Results for films with (110) faces: mean nearest-neighbour distance and surface energy

The table lists the mean nearest-neighbour distance and surface energy of 15 films with (110) faces, which I calculated with MACE-MPA-0 in MACE.

| crystal | crystal structure | film | mean nearest-neighbour distance (Å) | surface energy (J/m²) |
|---|---|---|---|---|
| ScAg(110) | CsCl type | 12.2 Å | 2.92 | 1.1 |
| MnAlAu2(110) | Heusler | 9.0 Å | 2.75 | 0.8 |
| FePt(110) | P4/mmm | 7.6 Å | 2.66 | 2.0 |
| CdGeAs2(110) | I-42d | 4.2 Å | 2.49 | 0.4 |
| MnNi2Ge(110) | Heusler | 4.0 Å | 2.48 | 1.3 |
| CoNiPd2(110) | Pmm2 | 4.3 Å | 2.48 | 1.5 |
| FeNi(110) | P4/mmm | 7.0 Å | 2.47 | 2.6 |
| Co2Pd(110) | I4/mmm | 5.6 Å | 2.45 | 1.9 |
| Co3Pd(110) | Pmmm | 8.3 Å | 2.43 | 1.7 |
| NiIrSiGe(110) | Pmm2 | 9.1 Å | 2.41 | 0.8 |
| Ga4Ni3(110) | C2/m | 10.9 Å | 2.40 | 1.1 |
| Nb6C5(110) | C2/m | 13.5 Å | 2.12 | 2.3 |
| BaB6(110) | Pm-3m | 12.0 Å | 1.91 | 1.9 |
| In2Ge2O7(110) | C2/m | 10.6 Å | 1.85 | 0.7 |
| LiSi2N3(110) | Cmc2_1 | 4.6 Å | 1.75 | 1.7 |

Of all entries, ScAg(110) shows the largest mean nearest-neighbour distance, at 2.92 Å, while the smallest mean nearest-neighbour distance belongs to LiSi2N3(110), at 1.75 Å. There is no clear pattern connecting the surface energy with the mean nearest-neighbour distance in these data. FeNi(110) and Co3Pd(110) have nearly the same mean nearest-neighbour distance (2.47 Å and 2.43 Å) but clearly different surface energies (2.6 J/m² and 1.7 J/m²).